# Crystals of space group C2/m: calculated shear modulus and minimum optical phonon frequency

For 17 crystals of space group C2/m, the table reports shear modulus and minimum optical phonon frequency. All entries come from PET-OMat-S calculations run in UPET.

<table>
<tr><th>crystal</th><th>shear modulus (GPa)</th><th>min. optical phonon at Γ (cm⁻¹)</th></tr>
<tr><td>Fe6Ru</td><td>80.6</td><td>108</td></tr>
<tr><td>TiVCr4C4</td><td>50.7</td><td>121</td></tr>
<tr><td>TiTaAl6</td><td>83.5</td><td>144</td></tr>
<tr><td>YSc4N5</td><td>139.1</td><td>175</td></tr>
<tr><td>VW3Si8</td><td>154.0</td><td>142</td></tr>
<tr><td>FeCo2Pt</td><td>118.4</td><td>125</td></tr>
<tr><td>Cu5Au2</td><td>24.7</td><td>62</td></tr>
<tr><td>CuAu4</td><td>15.8</td><td>54</td></tr>
<tr><td>Ni3Pd2</td><td>61.4</td><td>104</td></tr>
<tr><td>CrCo2CuO4</td><td>47.0</td><td>95</td></tr>
<tr><td>Ge4Sn3Se7</td><td>28.8</td><td>-82</td></tr>
<tr><td>HfGeN2</td><td>70.6</td><td>-159</td></tr>
<tr><td>Pb3Se2S</td><td>23.8</td><td>10</td></tr>
<tr><td>Na2GePbS4</td><td>19.1</td><td>-78</td></tr>
<tr><td>Pt4SiGe</td><td>54.8</td><td>49</td></tr>
<tr><td>Y3In4N7</td><td>79.9</td><td>94</td></tr>
<tr><td>SrZrAl8</td><td>28.4</td><td>44</td></tr>
</table>

As a rule, though not always, the entries with a higher minimum optical phonon frequency also show a higher shear modulus. For Cu5Au2 (minimum optical phonon frequency 62 cm⁻¹, shear modulus 24.7 GPa) and HfGeN2 (minimum optical phonon frequency -159 cm⁻¹, shear modulus 70.6 GPa), the tendency fails: the higher minimum optical phonon frequency belongs to Cu5Au2, yet its shear modulus is lower.

The comparison of CuAu4 with Ge4Sn3Se7 runs against the tendency too: minimum optical phonon frequency is 54 cm⁻¹ for CuAu4 and -82 cm⁻¹ for Ge4Sn3Se7, so CuAu4 has the higher minimum optical phonon frequency, but shear modulus is 15.8 GPa for CuAu4 and 28.8 GPa for Ge4Sn3Se7, which makes it lower for CuAu4. Averaged over the 3 crystals that contain copper, the shear modulus is 29.2 GPa. For the rest, it is 70.9 GPa. Similar minimum optical phonon frequency need not mean similar shear modulus: TiTaAl6 (144 cm⁻¹, 83.5 GPa) and VW3Si8 (142 cm⁻¹, 154.0 GPa) show this. Sign convention: a negative value in the phonon frequency column marks an imaginary mode, and such a mode means the structure is unstable in this form.